# Exercise: bulk modulus, formation energy, volume per atom and density for a set of crystals that contain tellurium

The values in the table were not taken from experiment but calculated with PET-MAD-S 1.6 in UPET 0.3.1: they gave the bulk modulus, formation energy, volume per atom and density of 17 crystals that contain tellurium.

<table>
<tr><th>crystal</th><th>bulk modulus (GPa)</th><th>formation energy (eV/atom)</th><th>volume per atom (Å³)</th><th>density (g/cm³)</th></tr>
<tr><td>ZnHg2TeS2 (Imm2)</td><td>52</td><td>-0.41</td><td>26.6</td><td>6.84</td></tr>
<tr><td>Zn3SnTe4 (Pm-3m)</td><td>55</td><td>-0.23</td><td>25.7</td><td>6.67</td></tr>
<tr><td>ZnGeTe2 (R-3m)</td><td>53</td><td>-0.14</td><td>25.0</td><td>6.54</td></tr>
<tr><td>Sn8Pb2Te5Se5 (Cm)</td><td>32</td><td>-0.40</td><td>30.8</td><td>6.45</td></tr>
<tr><td>Cu2HgSiTe3Se (Cc)</td><td>48</td><td>-0.10</td><td>27.0</td><td>6.29</td></tr>
<tr><td>Hf2Te2H3F (Fmmm)</td><td>59</td><td>-0.76</td><td>22.1</td><td>5.96</td></tr>
<tr><td>Cd5HgTeSe5 (Cm)</td><td>45</td><td>-0.64</td><td>30.0</td><td>5.92</td></tr>
<tr><td>Cu2TeS (I-42d)</td><td>78</td><td>-0.20</td><td>20.8</td><td>5.73</td></tr>
<tr><td>Zn3Cd4Te7 (Imm2)</td><td>41</td><td>-0.58</td><td>32.2</td><td>5.67</td></tr>
<tr><td>Zn2Cd4Te3Se3 (Cm)</td><td>45</td><td>-0.67</td><td>29.7</td><td>5.59</td></tr>
<tr><td>AlGaAg2Te4 (I-4)</td><td>46</td><td>-0.40</td><td>30.7</td><td>5.56</td></tr>
<tr><td>Zn4Cd8Te4Se5S3 (P1)</td><td>49</td><td>-0.72</td><td>27.8</td><td>5.39</td></tr>
<tr><td>Cd6TeS5 (C2)</td><td>56</td><td>-0.77</td><td>26.8</td><td>4.97</td></tr>
<tr><td>Mg3CdTe3S (Pmm2)</td><td>41</td><td>-1.08</td><td>30.9</td><td>4.04</td></tr>
<tr><td>MgTe (wurtzite)</td><td>35</td><td>-1.08</td><td>33.8</td><td>3.73</td></tr>
<tr><td>Na4MgTe2Br2 (I4/mmm)</td><td>27</td><td>-1.33</td><td>27.1</td><td>3.61</td></tr>
<tr><td>Mg4TeS3 (Cm)</td><td>51</td><td>-1.48</td><td>25.2</td><td>2.65</td></tr>
</table>

- The table showed a tendency for the volume per atom to be smaller in crystals whose bulk modulus was higher.
- One exception was AlGaAg2Te4. Its bulk modulus of 46 GPa was higher than the 27 GPa of Na4MgTe2Br2, but its volume per atom of 30.7 Å³ was larger than the 27.1 Å³ of Na4MgTe2Br2.
- The highest bulk modulus in the table belonged to Cu2TeS, at 78 GPa, while Na4MgTe2Br2 had the lowest bulk modulus, at 27 GPa.
- Averaged over the 4 crystals that contain magnesium, the bulk modulus was 38 GPa. The remaining crystals averaged 51 GPa.